Work function, band gap and surface energy across films that contain nitrogen

Below are work function, band gap and surface energy of 12 films that contain nitrogen. None of the values is measured. They were computed in SIESTA with LDA.

| crystal | crystal structure | film | work function (eV) | band gap (eV) | surface energy (J/m²) |
|---|---|---|---|---|---|
| HfN(10-10) | NiAs type | 8.1 Å | 3.3 | 0.00 | 2.77 |
| Hf2CN(10-10) | P-3m1 | 5.4 Å | 3.1 | 0.00 | 3.04 |
| Sc2InN3(100) | C2/m | 14.2 Å | 4.1 | 0.00 | 2.57 |
| ZnSnN2(11-20) | P-6m2 | 3.6 Å | 4.7 | 0.00 | 1.31 |
| WN(10-10) | wurtzite | 10.1 Å | 5.0 | 0.00 | 1.71 |
| TiN(110) | rock salt | 10.4 Å | 3.1 | 0.00 | 3.41 |
| VMoN2(10-10) | P-3m1 | 9.7 Å | 4.5 | 0.00 | 2.75 |
| Cd2NF(11-20) | R-3m | 3.5 Å | 4.6 | 0.00 | 1.26 |
| ZrTiN2(11-20) | R-3m | 4.6 Å | 3.0 | 0.00 | 3.30 |
| Zr3CN2(001) | Immm | 9.9 Å | 2.6 | 0.00 | 2.96 |
| HfTiN2(11-20) | P-6m2 | 9.0 Å | 3.5 | 0.00 | 3.36 |
| Ti2N(001) | I4_1/amd | 8.8 Å | 3.4 | 0.00 | 2.42 |

The highest surface energy belongs to TiN(110), at 3.41 J/m². The lowest belongs to Cd2NF(11-20), at 1.26 J/m². The surface energy and the work function tend to move in opposite directions. Crystals with a higher surface energy mostly have a smaller work function.

The trend fails for HfTiN2(11-20) and Zr3CN2(001). By surface energy, HfTiN2(11-20) is ahead: 3.36 J/m² against 2.96 J/m². By work function, the result is larger for HfTiN2(11-20): 3.5 eV against 2.6 eV. Compare HfN(10-10) and VMoN2(10-10). Their surface energies are 2.77 J/m² and 2.75 J/m², nearly equal. Their work functions are 3.3 eV and 4.5 eV, clearly apart. A mean surface energy of 3.12 J/m² holds for the 4 crystals that contain titanium. The remaining ones average 2.30 J/m².